Computed effective hole mass, band gap and effective electron mass for crystals that contain phosphorus

We calculate effective hole mass, band gap and effective electron mass for 11 crystals that contain phosphorus with TASK, running VASP 6.6.1, and list the results below. We take structures that were relaxed beforehand with r2SCAN, not with the method of these calculations. The column of mean atomic mass comes from the chemical formula alone.

<table>
<tr><th>crystal</th><th>hole mass (mₑ)</th><th>band gap (eV)</th><th>electron mass (mₑ)</th><th>mean atomic mass (u)</th></tr>
<tr><td>AlGa3Sb3P (R3m)</td><td>0.152</td><td>0.81</td><td>0.170</td><td>79.1</td></tr>
<tr><td>Al2Ga2Sb3P (Cmm2)</td><td>0.188</td><td>0.96</td><td>0.163</td><td>73.7</td></tr>
<tr><td>AlIn5As3P3 (P3m1)</td><td>0.207</td><td>1.44</td><td>0.096</td><td>76.6</td></tr>
<tr><td>B4AsP3 (R3m)</td><td>0.228</td><td>1.34</td><td>0.291</td><td>26.4</td></tr>
<tr><td>Ga2BP3 (I-4m2)</td><td>0.239</td><td>1.18</td><td>0.326</td><td>40.5</td></tr>
<tr><td>GaB2P3 (P3m1)</td><td>0.264</td><td>0.55</td><td>0.321</td><td>30.7</td></tr>
<tr><td>B4PN3 (Pm)</td><td>0.272</td><td>1.46</td><td>0.410</td><td>14.5</td></tr>
<tr><td>Al4AsP3 (R3m)</td><td>0.396</td><td>2.23</td><td>0.315</td><td>34.5</td></tr>
<tr><td>Al4PN3 (Pm)</td><td>0.399</td><td>1.85</td><td>0.294</td><td>22.6</td></tr>
<tr><td>Ge2PN3 (P2_1)</td><td>0.558</td><td>1.45</td><td>0.568</td><td>36.4</td></tr>
<tr><td>Al3CuP2Se2 (P-4m2)</td><td>0.878</td><td>1.54</td><td>0.411</td><td>45.5</td></tr>
</table>

For the effective electron mass, Ge2PN3 leads the table with 0.568 mₑ, and AlIn5As3P3 comes last with 0.096 mₑ. The effective electron mass and the effective hole mass tend to rise together here: a larger effective electron mass usually comes with a larger effective hole mass. Not every pair follows the pattern. For Ga2BP3 and Al4PN3, the effective electron masses are 0.326 mₑ and 0.294 mₑ, so Ga2BP3 has the larger effective electron mass, yet the effective hole masses are 0.239 mₑ and 0.399 mₑ, and the effective hole mass of Ga2BP3 is the smaller one. For the 3 entries that contain nitrogen, the mean effective electron mass comes to 0.424 mₑ. The other entries give 0.262 mₑ.